Calculation of surface energy and band gap for films that contain indium

For 17 films that contain indium, the surface energy and band gap were calculated with PBEsol using VASP, and the values are given below.

| crystal | crystal structure | film | surface energy (J/m²) | band gap (eV) |
|---|---|---|---|---|
| LiInSe2(010) | Pna2_1 | 8.4 Å | 0.40 | 1.90 |
| InAs(11-20) | wurtzite | 6.4 Å | 0.52 | 0.99 |
| Sc4InN5(110) | C2/m | 12.1 Å | 2.65 | 0.91 |
| YScInN3(11-20) | P3m1 | 8.3 Å | 2.21 | 0.79 |
| GaIn3Te4(100) | I-42m | 4.1 Å | 0.26 | 0.47 |
| In2TeS(100) | Pmn2_1 | 6.3 Å | 0.50 | 0.20 |
| InSn(010) | C2/m | 8.4 Å | 0.50 | 0.00 |
| InAu3BiSb(010) | P2_1/m | 6.1 Å | 0.64 | 0.00 |
| Al3InCu2(110) | Fmm2 | 6.5 Å | 1.07 | 0.00 |
| InS(010) | Pnnm | 5.3 Å | 0.60 | 0.00 |
| GaIn2Sb2N(100) | I-4m2 | 8.2 Å | 0.38 | 0.00 |
| Al3InAs4(100) | I4/mmm | 13.4 Å | 0.46 | 0.00 |
| InAgSn(11-20) | P3m1 | 6.9 Å | 0.50 | 0.00 |
| InPd(110) | CsCl type | 13.8 Å | 0.94 | 0.00 |
| InBi(100) | P4/nmm | 9.8 Å | 0.49 | 0.00 |
| Li2InAg(110) | F-43m | 6.9 Å | 0.86 | 0.00 |
| InCuAg2(11-20) | P3m1 | 8.9 Å | 0.69 | 0.00 |

No consistent trend of the band gap with the surface energy could be identified in the table. For Sc4InN5(110) a surface energy of 2.65 J/m² was obtained, the highest in the set, and for GaIn3Te4(100) one of 0.26 J/m², the lowest. For the 3 entries that contain nitrogen, the mean surface energy comes to 1.75 J/m². The other entries give a mean of 0.60 J/m².